Calculated maximum zone-centre phonon frequency without LO shift, Young's modulus, elastic constant C13 and elastic constant C44 of crystals that contain strontium

The table lists the maximum zone-centre phonon frequency without LO shift, Young's modulus, elastic constant C13 and elastic constant C44 of 6 crystals that contain strontium, calculated with WC in SIESTA 5.4.2.

```
crystal    structure  max. phonon at Γ, no LO shift (cm⁻¹)  Young's modulus (GPa)  C13 (GPa)  C44 (GPa)
SrCaPCl       P4/mmm                                252.77                     75       11.4         23
Sr2ZrPbO6     P4/mmm                                783.71                    196       67.1         61
SrGaCuP2       I-4m2                                304.73                     57       39.4          7
SrCaPBr       P4/mmm                                213.19                     70       10.6         20
SrCaPI        P4/mmm                                209.55                     60       10.8         16
SrSi2      CdI2 type                                414.02                     87       31.9         45
```

The highest maximum zone-centre phonon frequency without LO shift in the table belongs to Sr2ZrPbO6, at 783.71 cm⁻¹, and the lowest to SrCaPI, at 209.55 cm⁻¹. In general, the maximum zone-centre phonon frequency without LO shift is higher where the elastic constant C13 is higher. SrGaCuP2 and SrSi2 are one exception to this tendency: SrGaCuP2 has the higher elastic constant C13 (39.4 GPa against 31.9 GPa), yet its maximum zone-centre phonon frequency without LO shift is lower (304.73 cm⁻¹ against 414.02 cm⁻¹).